Crystals that contain oxygen, calculated shear modulus and bulk modulus

Each row gives shear modulus and bulk modulus for one of 13 crystals that contain oxygen. The numbers were calculated with PET-OMat-S, using UPET 0.3.1.

```
crystal           structure  shear modulus (GPa)  bulk modulus (GPa)
Li2FeO4                Cmcm                   22               50.98
MoSnO4               I4_1md                   74              193.87
Li2FeO3              Cmc2_1                   22               64.71
SrHfO3     cubic perovskite                   98              162.14
Ba2WMoO8                I-4                   23               54.49
ZrO2                 P2_1/c                   82              191.37
BaHfAl2O6                R3                   84              141.08
TiMn2MoO6                R3                   41              146.96
SrMoO3     cubic perovskite                   52              151.95
Cr3PO7                  R3m                   34              143.45
InBO3                  R-3c                   70              149.06
WPO5                 P4/nmm                   82              167.60
MgCdCo4O8             F-43m                   58              184.94
```

- In this table, shear modulus and bulk modulus tend to rise together.
- An example against the trend: BaHfAl2O6 has a shear modulus of 84 GPa, MgCdCo4O8 one of 58 GPa. The bulk modulus of BaHfAl2O6 is 141.08 GPa, which is lower than 184.94 GPa for MgCdCo4O8.
- SrHfO3 and MoSnO4 are another exception. SrHfO3 has the higher shear modulus, with 98 GPa against 74 GPa. Yet its bulk modulus is lower, with 162.14 GPa against 193.87 GPa.

Calculations of this kind do not show whether all of these crystals can be made. Some of them exist only on paper.